Electron affinity, band gap and ionisation energy of films that contain phosphorus: Calculated Values

This table covers 10 films that contain phosphorus. Their electron affinity, band gap and ionisation energy come from WC calculations run in SIESTA. Structures come from a prior relaxation with PBEsol.

```
crystal           crystal structure                   film  electron affinity (eV)  band gap (eV)  ionisation energy (eV)
AlGa4AsP4(11-20)                R3m                  5.8 Å                    5.00           0.32                     5.3
AlGa2P2N(11-20)                P3m1                  5.5 Å                    4.68           0.50                     5.2
In2AsP(110)                       –  9 Å, P at the surface                    4.07           1.00                     5.1
Ga5As4P(11-20)                  R3m                  7.9 Å                    3.94           1.02                     5.0
In2PN(110)                   Pmc2_1                  6.6 Å                    4.10           1.07                     5.2
Al5As3P2(100)                 I-4m2                  7.9 Å                    4.25           1.11                     5.4
Li3AgPCl(11-20)                 R3m                 14.2 Å                    2.72           1.53                     4.2
CdSnP2(11-20)                  P3m1                  4.1 Å                    3.99           1.54                     5.5
In3SbAsP(010)                    Cm                  4.4 Å                    3.43           1.58                     5.0
GaPO4(100)                      I-4                  7.4 Å                    5.34           3.19                     8.5
```

- Of all entries, GaPO4(100) reaches the largest electron affinity (5.34 eV) and Li3AgPCl(11-20) the smallest (2.72 eV).
- The ionisation energy and the electron affinity mostly rise together across the table.
- CdSnP2(11-20) and AlGa2P2N(11-20) run against this tendency: CdSnP2(11-20) has the higher ionisation energy (5.5 eV against 5.2 eV), yet its electron affinity is smaller, 3.99 eV against 4.68 eV.
- The 4 crystals that contain gallium have a mean electron affinity of 4.74 eV, the others one of 3.76 eV.